Here we look at 8 crystals of space group P4/mmm. The table shows their elastic constant C12 and maximum zone-centre phonon frequency without LO shift. We calculated these values with CHGNet 0.3.0, using the chgnet package. The mean atomic mass is not a calculated result. It follows directly from the chemical formula.

```
crystal    mean atomic mass (u)  C12 (GPa)  max. phonon at Γ, no LO shift (cm⁻¹)
AuPt                     196.03        185                                 119.2
CuAu                     130.26        122                                 138.0
CuSnPF                    58.06         57                                 288.6
BaSnSO2                   64.02        101                                 453.4
PbSbNO2                   74.99        103                                 555.0
Sr2TiCoO6                 37.80         28                                 604.0
CsGaRu2O6                 50.08        109                                 614.8
CrReO6                    41.77         44                                 725.7
```

Let us start with the elastic constant C12. AuPt has the highest elastic constant C12 in the table, at 185 GPa. Sr2TiCoO6 has the lowest, at 28 GPa. There is a tendency in the table. Crystals with a higher mean atomic mass generally show a higher elastic constant C12. It holds for most crystals, but not necessarily for all. The trend has exceptions, and BaSnSO2 and CsGaRu2O6 are one example. BaSnSO2 has a higher mean atomic mass than CsGaRu2O6 (64.02 u versus 50.08 u). Still, the elastic constant C12 of BaSnSO2 is lower (101 GPa versus 109 GPa). Take the 5 crystals that contain oxygen. Their elastic constant C12 averages 77 GPa. The other crystals average 121 GPa.